The table that follows gathers 10 crystals of four elements together with their mean nearest-neighbour distance and maximum zone-centre phonon frequency without LO shift. The values are not measured but calculated, with PW91 as implemented in SIESTA.

```
crystal     structure  mean nearest-neighbour distance (Å)  max. phonon at Γ, no LO shift (cm⁻¹)
Li2TiWO6           R3                               1.9083                                814.79
TiWCN             R3m                               2.1402                                691.94
Ba2TiTaO6      P4/mmm                               2.1880                                580.27
Ba2ZrSnO6       Fm-3m                               2.2772                                757.93
InBSbAs          P3m1                               2.3224                                563.79
Mg3TeSeS         P3m1                               2.5860                                345.36
Sr2TiNbS6      P4/mmm                               2.5911                                402.09
CdHgSeS          P3m1                               2.6302                                243.33
NaLiCu2Se2       P4mm                               2.6652                                250.63
AlIn3BiAs3       Amm2                               2.6695                                286.31
```

Of the crystals in the table, Li2TiWO6 has the highest maximum zone-centre phonon frequency without LO shift, 814.79 cm⁻¹, and CdHgSeS the lowest, 243.33 cm⁻¹. By and large, mean nearest-neighbour distance and maximum zone-centre phonon frequency without LO shift run against each other in this table.

Consider AlIn3BiAs3 and CdHgSeS. The mean nearest-neighbour distance is 2.6695 Å for AlIn3BiAs3 and 2.6302 Å for CdHgSeS, so AlIn3BiAs3 has the larger mean nearest-neighbour distance. Its maximum zone-centre phonon frequency without LO shift, however, is higher: 286.31 cm⁻¹, as against 243.33 cm⁻¹. The 3 crystals that contain oxygen have a mean maximum zone-centre phonon frequency without LO shift of 717.66 cm⁻¹, the others one of 397.64 cm⁻¹.